**Results for films with (110) faces: ionisation energy and minimum direct gap**

Listed are 8 films with (110) faces with their ionisation energy and minimum direct gap, each calculated with PBE in VASP. Structural relaxation had been carried out separately, with LDA.

| crystal | crystal structure | film | ionisation energy (eV) | minimum direct gap (eV) |
|---|---|---|---|---|
| Ta2O5(110) | Cmmm | 11.0 Å | 6.46 | 2.91 |
| MgV2O6(110) | C2/m | 12.7 Å | 7.26 | 2.55 |
| Ge(110) | I4/mmm | 12.2 Å, H-capped | 4.38 | 0.58 |
| NbBO4(110) | I4_1/amd | 6.5 Å | 7.80 | 2.95 |
| Na2S(110) | antifluorite | 20.3 Å | 4.61 | 2.49 |
| AgGaS2(110) | I-42d | 4.0 Å | 6.26 | 2.80 |
| PbTe(110) | rock salt | 13.5 Å | 4.62 | 0.78 |
| InCuTe2(110) | I-42d | 8.7 Å | 4.59 | 0.85 |

A higher ionisation energy mostly goes with a larger minimum direct gap. A counterexample is MgV2O6(110), whose ionisation energy of 7.26 eV is higher than the 6.46 eV of Ta2O5(110), while its minimum direct gap, 2.55 eV, is smaller than the 2.91 eV found for Ta2O5(110). In the table, the largest minimum direct gap belongs to NbBO4(110) (2.95 eV) and the smallest minimum direct gap to Ge(110) (0.58 eV).